Crystals of space group Pm compared by mean nearest-neighbour distance and density

This table holds calculated values of mean nearest-neighbour distance and density for 20 crystals of space group Pm. The calculations used MACE-MPA-0+D3(BJ) and were run in MACE 0.3.16. The mean atomic mass is not a result of the calculations. It follows directly from the formula.

```
crystal         mean nearest-neighbour distance (Å)  density (g/cm³)  mean atomic mass (u)
Ti3Si3N8                                     1.7740              3.4                 24.28
LiScNbAlO6                                   1.8942              3.6                 26.78
ZrSi4GeN8                                    1.7611              3.9                 27.73
K2NaTaNb2O9                                  2.0821              5.2                 40.80
LiNbAlBiO6                                   1.9258              5.9                 43.18
Rb2Se2SN2O3                                  1.7994              3.1                 43.69
Mg2Zn3Cd3O8                                  2.0210              5.4                 44.37
Al3BAs4                                      2.2806              4.0                 48.93
ZnSnO2                                       2.0936              6.2                 54.02
GaAl3As4                                     2.4565              4.1                 56.29
Sn2SeS3                                      2.5983              5.0                 68.76
Al2Ga6Te3Se3S2                               2.4609              4.7                 72.26
GaIn3AsP3                                    2.4819              4.8                 72.75
W2Mo2Se5S3                                   2.4594              7.4                 87.55
WMo3Te2Se3S3                                 2.4931              7.1                 88.33
TaVSe5                                       2.3351              5.5                 89.54
GaIn3Se4                                     2.5951              5.3                 91.26
In4Te3S                                      2.7249              5.4                109.27
W3MoTeSe7                                    2.5624              8.7                110.66
Cd8Te5Se3                                    2.7250              5.6                110.89
```

The mean nearest-neighbour distance spans from 1.7611 Å for ZrSi4GeN8 to 2.7250 Å for Cd8Te5Se3. In most pairs of crystals, the one with the higher mean atomic mass also has the larger mean nearest-neighbour distance. An exception appears between TaVSe5 (mean atomic mass 89.54 u, mean nearest-neighbour distance 2.3351 Å) and Sn2SeS3 (mean atomic mass 68.76 u, mean nearest-neighbour distance 2.5983 Å). The mean atomic mass is higher for TaVSe5, but its mean nearest-neighbour distance is smaller.